Results for crystals that contain bismuth: minimum direct gaps

Calculations with HSE06 in VASP yield the minimum direct gaps of 13 crystals that contain bismuth, which the table collects. All structures used here had first been relaxed with r2SCAN. The mean atomic mass is not a result of the calculations but follows directly from the formula.

| crystal | mean atomic mass (u) | minimum direct gap (eV) |
|---|---|---|
| Ga4BiP3 (P-43m) | 72.60 | 0.7 |
| Al2GaBiAs2 (I-4m2) | 80.42 | 1.0 |
| CuBiS2 (I-42d) | 84.16 | 1.1 |
| Rb2NbBiO6 (Fm-3m) | 56.88 | 1.5 |
| Ge2Bi2Te4S (Cm) | 122.85 | 0.9 |
| NaBiTe2 (I4_1/amd) | 121.79 | 0.8 |
| LiTi2BiO6 (R3) | 40.76 | 4.2 |
| Sr6BiAsN2 (Fm-3m) | 83.76 | 1.1 |
| NaLi2LaBi2 (P-3m1) | 98.96 | 1.3 |
| YCu3Bi2O6 (C2/m) | 66.12 | 2.8 |
| Sr6BiPN2 (Fm-3m) | 79.37 | 1.1 |
| Sr6BiSbN2 (Fm-3m) | 88.45 | 1.0 |
| AlBiO3 (R3m) | 56.79 | 4.1 |

As a tendency, the minimum direct gap is smaller in those crystals whose mean atomic mass is higher. The tendency does not hold for NaLi2LaBi2 and Ga4BiP3. Although NaLi2LaBi2 has a higher mean atomic mass (98.96 u, compared with 72.60 u), its minimum direct gap is larger: 1.3 eV against 0.7 eV.